Computed mean nearest-neighbour distance, band gap and electron affinity for films that contain oxygen

Calculated values of mean nearest-neighbour distance, band gap and electron affinity are given below for 11 films that contain oxygen. All calculations were performed with r2SCAN in VASP 6.6.1.

| crystal | crystal structure | film | mean nearest-neighbour distance (Å) | band gap (eV) | electron affinity (eV) |
|---|---|---|---|---|---|
| CdO(001) | rock salt | 11.8 Å | 2.36 | 0.20 | 4.8 |
| Ba2PdO3(001) | Immm | 13.2 Å | 2.26 | 0.38 | 2.0 |
| SrBi2O6(11-20) | P-31m | 11.2 Å | 2.12 | 1.24 | 6.0 |
| RbO(100) | Immm | 12.5 Å | 2.14 | 1.49 | 0.6 |
| ZnO(110) | zinc blende | 8.1 Å | 1.92 | 1.61 | 4.5 |
| HfNbNO3(100) | P2_1 | 5.0 Å | 1.95 | 2.71 | 4.5 |
| NaSbO2(001) | C2/c | 4.4 Å | 2.02 | 2.98 | 2.1 |
| YNbO4(001) | P2/c | 7.9 Å | 1.94 | 4.02 | 3.5 |
| MgO(001) | – | 8 Å, Mg at the surface | 2.09 | 4.26 | 1.2 |
| Sc2O3(0001) | P-3m1 | 11.1 Å | 2.12 | 4.34 | 3.0 |
| KBrO3(11-20) | R3m | 5.9 Å | 1.88 | 4.94 | 2.0 |

In general, the band gap is smaller where the mean nearest-neighbour distance is larger. One exception is given by Sc2O3(0001) and ZnO(110), with values of mean nearest-neighbour distance of 2.12 Å and 1.92 Å and values of band gap of 4.34 eV and 1.61 eV. Here the crystal with the larger mean nearest-neighbour distance, Sc2O3(0001), has the larger band gap. KBrO3(11-20) shows the largest band gap of the table and CdO(001) the smallest.